The following table gives calculated values of transverse speed of sound and formation energy for 7 crystals of space group F-43m that contain nitrogen. All calculations used PBEsol and were run in Quantum ESPRESSO.

```
crystal    transverse speed of sound (km/s)  formation energy (eV/atom)
Si4GePbN8                               5.0                      -0.613
ZrSi4GeN8                               5.3                      -0.972
HfSi4GeN8                               4.8                      -0.995
TiSi4GeN8                               6.1                      -1.019
HfSi5N8                                 5.0                      -1.112
TiSi5N8                                 6.6                      -1.151
Hf5GeN8                                 3.3                      -1.479
```

The highest formation energy in the table belongs to Si4GePbN8, with -0.613 eV/atom. The lowest belongs to Hf5GeN8, with -1.479 eV/atom. Plotting the transverse speed of sound against the formation energy for these entries gives no recognizable trend.

In the series TiSi4GeN8 -1.019 eV/atom, ZrSi4GeN8 -0.972 eV/atom, HfSi4GeN8 -0.995 eV/atom, one element moves down a group of the periodic table, but the formation energy does not change in one direction throughout. The mean formation energy is -1.195 eV/atom over the 3 crystals that contain hafnium and -0.939 eV/atom over the rest.